For 19 films with (100) faces, the ionisation energy, electron affinity and minimum direct gap below were calculated with rSCAN in VASP. The geometries come from an earlier relaxation with another method, r2SCAN.

```
crystal,crystal structure,film,ionisation energy (eV),electron affinity (eV),minimum direct gap (eV)
Sc2GeTe4(100),I-4m2,8.7 Å,4.9,4.20,0.72
Al2Ga3Sb4As(100),Imm2,8.6 Å,5.0,4.23,0.73
BaCdAsF(100),P4/nmm,4.4 Å,3.8,2.75,1.05
AlIn2Sb3(100),I-4m2,9.1 Å,4.9,3.94,1.05
Pb4Te3S(100),C2/m,21.8 Å,5.3,4.27,1.09
Sc5InN6(100),C2/m,6.8 Å,4.0,2.76,1.19
SrAgSF(100),P4/nmm,8.1 Å,4.0,2.79,1.25
Ga5As3P2(100),Imm2,7.9 Å,5.4,4.04,1.38
Al2PN(100),P-4m2,16.0 Å,5.1,4.06,1.55
HfSnO4(100),Cmmm,10.1 Å,7.6,6.02,1.70
Zn3TeSeS(100),Imm2,8.1 Å,5.6,3.62,1.98
Mg5Te3Se2(100),C2/m,4.6 Å,5.6,3.70,2.16
ZrSO(100),P4/nmm,7.2 Å,6.2,4.01,2.18
TiGeO4(100),P-42_1m,9.1 Å,8.3,5.85,2.47
GeO2(100),rutile,11.1 Å,8.9,6.10,2.76
GaB2N3(100),Imm2,8.2 Å,6.1,3.54,2.83
LaTaSiGeO8(100),I-4m2,10.4 Å,7.2,4.21,3.09
BSbO4(100),I-4,9.6 Å,7.0,3.84,3.20
HfO2(100),Pca2_1,10.4 Å,7.5,2.84,4.65
```

Crystals with a higher ionisation energy mostly have a larger minimum direct gap. HfSnO4(100) and GaB2N3(100) go against it. Although the ionisation energy of HfSnO4(100) (7.6 eV) is higher than that of GaB2N3(100) (6.1 eV), its minimum direct gap (1.70 eV) is smaller than the 2.83 eV of GaB2N3(100).